**Band gaps computed for crystals of four elements**

The table lists the band gaps of 10 crystals of four elements, calculated with r2SCAN in GPAW. All structures had been relaxed beforehand with LDA. Unlike the other columns, the mean atomic mass is fixed by the formula alone.

```
crystal      structure  mean atomic mass (u)  band gap (eV)
Ga5InBi3As3       P3m1                   110           0.00
TaWMoAs3          Amm2                   114           0.00
Ga3InAs3P           Pm                    72           0.83
NaAg2PS4       P-42_1m                    50           1.83
Ba2ZrPbO6       P4/mmm                    67           2.22
NaAlSeS            R3m                    40           2.30
Na2TaNbO6       P4/mmm                    42           2.45
Sr2ZrPbO6       P4/mmm                    57           2.59
Li2TaVO6            R3                    34           2.71
Ca2ZrPbO6       P4/mmm                    47           2.79
```

In the series Ca2ZrPbO6 2.79 eV, Sr2ZrPbO6 2.59 eV, Ba2ZrPbO6 2.22 eV, one element moves down its group and the band gap falls at each step. There is a tendency for the mean atomic mass to be lower when the band gap is larger. Sr2ZrPbO6 and NaAlSeS go against this tendency. Sr2ZrPbO6 has the larger band gap (2.59 eV against 2.30 eV), yet its mean atomic mass is higher: 57 u against 40 u. The mean band gap is 0.28 eV among the 3 crystals that contain arsenic and 2.41 eV among the rest.

The calculations do not tell us if every crystal here can be made. Some of them have not been made and exist only on paper.